Minimum direct gap and volume per atom for a set of crystals that contain nitrogen

We calculated the minimum direct gap and volume per atom for 16 crystals that contain nitrogen and collected the results in the table below. The method was WC, and the program was SIESTA 5.4.2. The column with the mean atomic mass was taken from the formulas, not from the calculations.

| crystal | mean atomic mass (u) | minimum direct gap (eV) | volume per atom (Å³) |
|---|---|---|---|
| CaMg2N2 (P-3m1) | 23 | 2.0 | 13.22 |
| Zr3N2O3 (Cmc2_1) | 44 | 2.8 | 14.28 |
| AlN (rock salt) | 20 | 5.6 | 8.37 |
| Zr3Sn3N8 (R-3m) | 53 | 1.7 | 13.65 |
| CuBiNF (P3m1) | 76 | 0.8 | 16.99 |
| MgGeN2 (R-3m) | 31 | 2.5 | 9.75 |
| AlBN2 (P3m1) | 16 | 5.1 | 8.27 |
| ScAl3N4 (Pm-3m) | 23 | 2.0 | 9.26 |
| BaPbC2S2N2Cl2 (Pm) | 53 | 2.8 | 21.35 |
| Sc2GaN3 (Immm) | 34 | 1.7 | 10.76 |
| MgSnN2 (R-3m) | 43 | 1.8 | 11.55 |
| ScGaN2 (R-3m) | 36 | 2.8 | 10.43 |
| GaAl3N4 (Pmm2) | 26 | 2.5 | 10.25 |
| MgScNO (P4/mmm) | 25 | 0.8 | 10.59 |
| ScGaInBN4 (P2/m) | 37 | 1.6 | 12.88 |
| Y6ZnSiN8 (Pm) | 46 | 1.2 | 15.61 |

Of all the crystals, BaPbC2S2N2Cl2 had the largest volume per atom (21.35 Å³), while AlBN2 had the smallest (8.27 Å³). The mean atomic mass and the volume per atom tended to move together. Crystals whose mean atomic mass was higher mostly had a volume per atom that was larger.

The trend breaks for ScGaN2 and CaMg2N2. Although the mean atomic mass of ScGaN2 is higher (36 u, compared with 23 u for CaMg2N2), the volume per atom of ScGaN2 is smaller (10.43 Å³, compared with 13.22 Å³). It was also useful to average by group. For the 4 crystals that contain aluminium, the mean volume per atom came to 9.04 Å³, compared with 13.42 Å³ for the remaining crystals.